For 10 single layers, the table reports minimum direct gap and ionisation energy as obtained from calculations with optB88-vdW. These calculations were carried out in Quantum ESPRESSO. All calculations start from structures that had been relaxed with PBE+D3(BJ).

| crystal | minimum direct gap (eV) | ionisation energy (eV) |
|---|---|---|
| BiSbTe3 | 1.0 | 5.3 |
| Sb2S3 | 1.1 | 6.1 |
| MoSe2 | 1.6 | 5.6 |
| WMoSe2S2 | 1.7 | 5.7 |
| SnS2 | 1.8 | 7.0 |
| MoS2 | 1.8 | 6.2 |
| V2O5 | 1.8 | 9.1 |
| WS2 | 1.9 | 6.0 |
| HfS2 | 2.1 | 6.6 |
| ZnCdCl4 | 4.0 | 8.1 |

Where the ionisation energy is higher, the minimum direct gap is usually larger as well. A counterexample is found in V2O5 and HfS2. With 9.1 eV against 6.6 eV, V2O5 has the higher ionisation energy. With 1.8 eV against 2.1 eV, its minimum direct gap is still smaller than that of HfS2. The minimum direct gap ranges from 1.0 eV for BiSbTe3 to 4.0 eV for ZnCdCl4.